**Calculated distance to the site's neighbours, maximum gap near the Fermi level and change in volume per atom of point defects in crystals that contain silicon**

I calculated distance to the site's neighbours, maximum gap near the Fermi level and change in volume per atom for 7 point defects in crystals that contain silicon with PBE, using CP2K. The results are collected in the table below.

```
crystal  crystal structure                                                             defect  mean distance to neighbours (Å)  max. gap near the Fermi level (eV)  change in volume (%)
SnSiO4                Cmmm                                         Cl-doped, cell of 24 atoms                           2.1782                                 0.5                   8.1
TiSiC2                P3m1                                          V-doped, cell of 36 atoms                           1.9335                                 0.9                  -0.7
SiGeO4                Cmmm  Sb-doped, +1% biaxial strain in the (001) plane, cell of 24 atoms                           2.0551                                 1.2                   5.2
SiGe              wurtzite                                         Al-doped, cell of 36 atoms                           2.4684                                 0.3                   0.6
Si2Ge                 P3m1                                         In-doped, cell of 24 atoms                           2.5560                                 0.2                   2.1
SiGe2Sn               P3m1                                                            5.56% P                           2.5477                                 0.2                  -0.1
Si                 diamond                                                            3.12% P                           2.3536                                 0.7                  -0.9
```

I see no clear relation between the maximum gap near the Fermi level and the change in volume per atom in this table. The largest change in volume per atom in the table belongs to Cl-doped SnSiO4 (8.1 %), the smallest to Si with 3.12% P (-0.9 %).